### Table of band gaps, crystals of space group I-4m2

For 13 crystals of space group I-4m2 I calculated band gaps with PBEsol. The runs were done in Quantum ESPRESSO 7.5, and the results are in the table. The structures had been relaxed with PBE beforehand. Note on the mass column: it is determined by the formula and involves no calculation.

<table>
<tr><th>crystal</th><th>mean atomic mass (u)</th><th>band gap (eV)</th></tr>
<tr><td>TiVO4</td><td>27.1</td><td>0.00</td></tr>
<tr><td>NbCrO4</td><td>34.8</td><td>0.00</td></tr>
<tr><td>NbFeO4</td><td>35.5</td><td>0.00</td></tr>
<tr><td>Al3Ga2P5</td><td>37.5</td><td>1.51</td></tr>
<tr><td>Al5As2P3</td><td>37.8</td><td>1.34</td></tr>
<tr><td>ZrHfSi2O8</td><td>37.8</td><td>4.65</td></tr>
<tr><td>AlGa2In2N5</td><td>46.6</td><td>0.54</td></tr>
<tr><td>Si2Sn</td><td>58.3</td><td>0.21</td></tr>
<tr><td>Al3Ga2As5</td><td>59.5</td><td>0.91</td></tr>
<tr><td>AlIn2As2P</td><td>72.9</td><td>0.35</td></tr>
<tr><td>Al3Ga2Sb5</td><td>82.9</td><td>0.42</td></tr>
<tr><td>Al2Ga3Sb5</td><td>87.2</td><td>0.17</td></tr>
<tr><td>Al2In3Sb5</td><td>100.7</td><td>0.00</td></tr>
</table>

In this set, band gap does not follow mean atomic mass in any clear way. Band gap decreases steadily down the group: Al3Ga2P5 1.51 eV, Al3Ga2As5 0.91 eV, Al3Ga2Sb5 0.42 eV. Al3Ga2P5 and ZrHfSi2O8 have nearly the same mean atomic mass (37.5 u and 37.8 u) but clearly different band gap (1.51 eV and 4.65 eV).